This entry lists 8 crystals that contain silicon together with their minimum direct gap and effective electron mass, which I obtained from LDA calculations in VASP 6.6.1. The column with mean atomic mass is taken from the formula, not from any calculation.

| crystal | structure | mean atomic mass (u) | minimum direct gap (eV) | electron mass (mₑ) |
|---|---|---|---|---|
| Hf3Si5C8 | P-4 | 48.2 | 0.4 | 0.47 |
| MgCu2SiSe3S | Cm | 56.1 | 1.1 | 0.15 |
| Sc2Cd3SiO8 | Cm | 41.7 | 1.3 | 0.30 |
| SnSiO4 | P-3m1 | 35.1 | 1.9 | 0.47 |
| Si2Ge3SnN8 | Pm | 36.1 | 2.4 | 0.34 |
| Si3SnO8 | P3m1 | 27.6 | 3.2 | 0.78 |
| SiO2 | P6_3/mmc | 20.0 | 5.3 | 0.60 |
| MgSiO3 | R-3 | 20.1 | 6.6 | 0.41 |

There is a tendency for the mean atomic mass to be lower in crystals whose minimum direct gap is larger, but it does not hold for every pair. An exception I find is MgCu2SiSe3S, whose minimum direct gap (1.1 eV) is larger than that of Hf3Si5C8 (0.4 eV) while its mean atomic mass (56.1 u) is higher than that of Hf3Si5C8 (48.2 u). Of all entries, MgSiO3 comes out with the largest minimum direct gap (6.6 eV), while Hf3Si5C8 has the smallest (0.4 eV). I get a mean minimum direct gap of 3.7 eV for the 5 crystals that contain oxygen and 1.3 eV for the remaining ones.